Band gap and volume per atom across crystals that contain arsenic

In this section we look at 13 crystals that contain arsenic, whose band gap and volume per atom were calculated with r2SCAN in the unnamed code and are given in the table below. The mean atomic mass in the table is not a result of the calculations but follows directly from the formula.

| crystal | structure | band gap (eV) | mean atomic mass (u) | volume per atom (Å³) |
|---|---|---|---|---|
| LaY4As5 | R-3m | 0.0 | 86.91 | 25.678 |
| AlGa2As2N | Pm | 0.0 | 55.05 | 18.189 |
| Al2In4AsP5 | Pmm2 | 1.6 | 61.92 | 24.279 |
| Ga5As2PN2 | R3m | 0.0 | 55.74 | 17.447 |
| Ga6In2As5N3 | Pm | 0.0 | 66.54 | 18.934 |
| Mg3As2 | P-3m1 | 1.4 | 44.55 | 21.174 |
| AlIn2SbAs2 | Cm | 0.5 | 88.04 | 28.485 |
| Mg2Pb2As3P | R3m | 0.0 | 89.84 | 28.519 |
| GaInAsP | Pmc2_1 | 1.0 | 72.61 | 24.155 |
| Ga2In2AsP3 | Cmm2 | 1.0 | 67.12 | 23.522 |
| GaIn2As2P5 | R3m | 0.0 | 60.41 | 23.230 |
| Al2In2BAs5 | R3m | 0.0 | 66.90 | 23.277 |
| ZnCdAs4 | F222 | 0.7 | 79.58 | 23.369 |

The volume per atom is largest for Mg2Pb2As3P, where it reaches 28.519 Å³, and smallest for Ga5As2PN2, where it comes to 17.447 Å³. We can see a general tendency here: where the mean atomic mass is higher, the volume per atom is mostly larger as well.

Looking closely, ZnCdAs4 and Al2In4AsP5 do not fit the pattern. The mean atomic mass is 79.58 u for ZnCdAs4 and 61.92 u for Al2In4AsP5, while the volume per atom is 23.369 Å³ for ZnCdAs4 and 24.279 Å³ for Al2In4AsP5, so the volume per atom of ZnCdAs4 is smaller. For the 3 crystals that contain nitrogen, the mean volume per atom is 18.190 Å³, and for all the others it is 24.569 Å³.